Each of the 10 crystals of space group P3m1 in the table has been treated with PET-OMat-S in UPET, and the minimum optical phonon frequency and elastic constant C12 given there are the results of these calculations.

```
crystal	min. optical phonon at Γ (cm⁻¹)	C12 (GPa)
Zn5HgTeSe5	23.27	36
Mg4TeSeS2	36.80	37
Al4As3P	60.36	45
K3NaHg8	18.12	9
InB2N3	65.80	147
Co5Ni2Pt3	15.91	160
Al6AsN5	23.86	96
LiAlS2	92.49	37
Mg2Cu4Te3S3	19.14	50
Ga6SbP5	37.87	43
```

Across these crystals, minimum optical phonon frequency and elastic constant C12 appear to vary independently of one another.